This entry collects electron affinity and minimum direct gap of 13 films that contain aluminium. We calculated everything with HSE06@PBE, using GPAW. The crystal structures were relaxed beforehand with PBE.

```
crystal,crystal structure,film,electron affinity (eV),minimum direct gap (eV)
AlN(11-20),–,"11 Å, Al at the surface",2.5,4.204
Al5In2N7(11-20),–,"11 Å, In at the surface",3.7,2.341
Al2O3(0001),R-3c,10.9 Å,1.4,6.370
Al2InP2N(010),–,"12 Å, N at the surface",4.2,1.071
Al2Ga2PN3(110),Fmm2,9.5 Å,3.3,1.793
AlP(110),zinc blende,3.9 Å,3.5,3.251
AlGa2As2P(010),Imm2,8.0 Å,3.8,2.197
Al2InP3(11-20),P3m1,6.0 Å,4.7,1.380
InAlN2(11-20),P3m1,5.0 Å,4.3,1.684
AlGa3InAs5(010),Cm,4.1 Å,3.4,2.283
YAlO3(11-20),–,"11 Å, O at the surface",2.1,5.654
Al2GaAs3(100),Imm2,8.1 Å,3.8,2.059
AlGa2In3As3P3(10-10),P31m,18.5 Å,3.8,1.277
```

Al2InP3(11-20) comes out with the largest electron affinity, 4.7 eV. The smallest electron affinity belongs to Al2O3(0001), at 1.4 eV. In most cases the crystal with the larger minimum direct gap has the smaller electron affinity. Al5In2N7(11-20) and Al2Ga2PN3(110) don't fit this. The minimum direct gap of Al5In2N7(11-20) is larger (2.341 eV vs. 1.793 eV), but its electron affinity of 3.7 eV is larger than the 3.3 eV of Al2Ga2PN3(110). Among the crystals, 6 contain indium. Their mean electron affinity is 4.0 eV, against 2.9 eV for the remaining ones.